The table gives formation energy, shear modulus, volume per atom and density for 15 crystals that contain aluminium, calculated with PET-OMat-S+D3(BJ) in UPET.

| crystal | formation energy (eV/atom) | shear modulus (GPa) | volume per atom (Å³) | density (g/cm³) |
|---|---|---|---|---|
| Al2Ga5InSb8 (Cm) | -0.06 | 26.1 | 29.7 | 5.2 |
| AlGa3In2N6 (Cm) | -0.53 | 85.0 | 12.6 | 6.0 |
| AlGaInB3P3N3 (P3) | -0.52 | 96.8 | 12.2 | 4.3 |
| Al2InAs2P (I-4m2) | -0.36 | 34.6 | 23.6 | 4.1 |
| AlGaIn2Se3S (P3m1) | -0.54 | 17.7 | 25.9 | 4.8 |
| Al3In3As5P (P3m1) | -0.27 | 30.7 | 25.0 | 4.6 |
| MgAlSe2I (P2/m) | -0.76 | 17.1 | 26.7 | 4.2 |
| Al2InP3 (P3m1) | -0.42 | 39.8 | 21.9 | 3.3 |
| Al2In5As6P (Imm2) | -0.22 | 29.2 | 26.3 | 5.0 |
| Al3Ga3Sb3As2P (P31c) | -0.20 | 31.9 | 25.2 | 4.6 |
| SrAlInS4 (Ama2) | -1.37 | 22.9 | 24.1 | 3.5 |
| AlGaInAs3 (Cm) | -0.27 | 32.3 | 24.6 | 4.9 |
| InAlN2 (P3m1) | -0.68 | 80.2 | 13.0 | 5.4 |
| Al2InAs2N (I-4m2) | -0.35 | 34.4 | 19.0 | 4.8 |
| Al2GaAs3 (Cc) | -0.37 | 39.7 | 22.8 | 4.2 |

Where the shear modulus is higher, the volume per atom is mostly smaller. Al3Ga3Sb3As2P and SrAlInS4 go against this tendency. The shear modulus of Al3Ga3Sb3As2P is 31.9 GPa and that of SrAlInS4 is 22.9 GPa, but the volume per atom of Al3Ga3Sb3As2P, 25.2 Å³, is larger than that of SrAlInS4, 24.1 Å³. AlGaInB3P3N3 has the highest shear modulus in the table, 96.8 GPa. The lowest belongs to MgAlSe2I, with 17.1 GPa. Mean shear modulus: 74.1 GPa for the 4 crystals that contain nitrogen, 29.3 GPa for the others.